The following table contains calculated values of the minimum direct gaps for 11 crystals that contain germanium. The calculations were performed in GPAW with PW91. All crystal structures had been relaxed with PBEsol before the present calculations were made. The mean atomic mass is included for reference. It is determined by the formula, not by the calculations.

\begin{tabular}{lrrr}
\hline
crystal & structure & minimum direct gap (eV) & mean atomic mass (u) \\
\hline
SiGeSnSe6 & P2 & 0.35 & 77.0 \\
Sc2GeTe2S2 & I-4m2 & 0.53 & 68.8 \\
GePbB2O6 & R-3 & 4.30 & 39.7 \\
Ge3N4 & P6\_3/m & 2.19 & 39.1 \\
MgZnGe2O6 & R3 & 3.14 & 33.1 \\
Ge2SiN4 & P2\_1/m & 2.95 & 32.8 \\
Si2GeSnO8 & Pmmm & 2.15 & 31.3 \\
Al2SiGeO7 & Cm & 3.75 & 24.2 \\
Si3GeO8 & P-4 & 5.58 & 23.7 \\
Si3GeO8 & C2 & 4.91 & 23.7 \\
Si3GeO8 & P3 & 4.99 & 23.7 \\
\hline
\end{tabular}

The data indicate that minimum direct gap and mean atomic mass tend to move in opposite directions. A larger minimum direct gap is mostly accompanied by a lower mean atomic mass. This does not hold for GePbB2O6 and Si2GeSnO8. The minimum direct gap is 4.30 eV for GePbB2O6 and 2.15 eV for Si2GeSnO8, whereas the mean atomic mass is 39.7 u for GePbB2O6 and 31.3 u for Si2GeSnO8, so that the mean atomic mass of GePbB2O6 is higher. The largest minimum direct gap in the table belongs to Si3GeO8 (P-4) (5.58 eV). The smallest belongs to SiGeSnSe6 (0.35 eV).